**Lattice parameter a, density and density of states near the Fermi level of crystals of space group Pm-3m that contain boron**

The entries in the table are the lattice parameter a, density and density of states near the Fermi level of 8 crystals of space group Pm-3m that contain boron, computed with LDA in GPAW. The mean atomic mass in the table is not a result of the calculations but follows directly from the chemical formula.

```
crystal,a (Å),density (g/cm³),mean atomic mass (u),DOS within 0.2 eV of the Fermi level (states/eV per atom)
LaB6,4.098,4.9,29.11,0.13
Sc3InB,4.578,4.5,52.10,1.13
LaCo3B,3.947,8.8,65.30,0.71
Sc3TlB,4.574,6.1,70.01,1.04
ScRh3B,4.044,9.2,72.90,0.61
YRh3B,4.123,9.7,81.69,0.67
LaRh3B,4.203,10.3,91.69,0.71
LaLu3B,4.910,9.5,134.93,1.16
```

As a rule, though not always, a crystal with a larger lattice parameter a also has a higher density of states near the Fermi level. LaB6 and LaCo3B go against this trend. LaB6 has the larger lattice parameter a of the two (4.098 Å against 3.947 Å), yet its density of states near the Fermi level, 0.13 states/eV per atom, is lower than that of LaCo3B, 0.71 states/eV per atom. The series ScRh3B 4.044 Å, YRh3B 4.123 Å, LaRh3B 4.203 Å replaces a single element by the next one down its group, and each step raises the lattice parameter a. Although the lattice parameter a is almost equal for LaB6 (4.098 Å) and YRh3B (4.123 Å), the density of states near the Fermi level differs markedly, 0.13 states/eV per atom against 0.67 states/eV per atom.